**Table of shear modulus, bulk modulus and formation energy for crystals of four elements**

Below you find the shear modulus, bulk modulus and formation energy of 7 crystals of four elements. None of these values were measured. They were calculated with SevenNet-l3i5+D3(BJ) in SevenNet 0.13.0.

| crystal | structure | shear modulus (GPa) | bulk modulus (GPa) | formation energy (eV/atom) |
|---|---|---|---|---|
| GaIn3Se3S | Pm | 12.09 | 30 | -0.52 |
| Hg3Sb2S2Cl8 | C2/m | 9.39 | 26 | -0.77 |
| W3MoSe2S6 | Cm | 29.55 | 62 | -0.88 |
| ZrSi3Sn2O12 | P1 | 24.45 | 32 | -2.36 |
| ZrTiZn2O6 | R3 | 62.78 | 182 | -2.46 |
| Mg2TiGeO6 | Cc | 42.14 | 102 | -2.55 |
| GdY3Sc4O12 | Pm | 76.00 | 165 | -3.63 |

Which crystal has the highest bulk modulus? The answer is ZrTiZn2O6, with 182 GPa. The lowest bulk modulus is found for Hg3Sb2S2Cl8, with 26 GPa. There is a tendency in the table. Crystals with a higher bulk modulus generally show a higher shear modulus. It holds for most crystals, but not necessarily for all.

Take ZrTiZn2O6 and GdY3Sc4O12 as a counterexample. Their bulk modulus values are 182 GPa and 165 GPa. Their shear modulus values are 62.78 GPa and 76.00 GPa. So ZrTiZn2O6 has the higher bulk modulus, but its shear modulus is lower. Now split the table into two groups. 3 crystals contain sulfur. Their mean bulk modulus is 39 GPa. The remaining crystals have a mean bulk modulus of 120 GPa. Not every crystal here has been made. Some exist only on paper, and calculations of this kind cannot tell us which ones can be.